# Lattice parameter a, lattice parameter b and density across crystals of space group Pmc2_1 that contain carbon

The table below lists the lattice parameter a, lattice parameter b and density of 7 crystals of space group Pmc2_1 that contain carbon, all calculated with PBEsol in the unnamed code.

```
crystal,a (Å),b (Å),density (g/cm³)
Ti2SiC,3.17,4.684,4.859
Hf2SiC,3.38,4.970,11.871
ZrHfSiC,3.37,5.001,9.131
Zr2SiC,3.39,5.028,6.450
Nb2SiC,3.13,5.537,6.831
Ta2SiC,3.11,5.579,12.213
WMoC2,2.82,5.791,12.335
```

As a rule, though with exceptions, the lattice parameter b is smaller where the lattice parameter a is larger. This does not hold for Zr2SiC and Ti2SiC, though: the lattice parameter a of Zr2SiC is larger (3.39 Å compared with 3.17 Å), yet its lattice parameter b is larger than that of Ti2SiC (5.028 Å compared with 4.684 Å). With only one element changing down its group, the lattice parameter a goes up and down: Ti2SiC 3.17 Å, Zr2SiC 3.39 Å, Hf2SiC 3.38 Å. The lattice parameter a runs from 2.82 Å for WMoC2 up to 3.39 Å for Zr2SiC.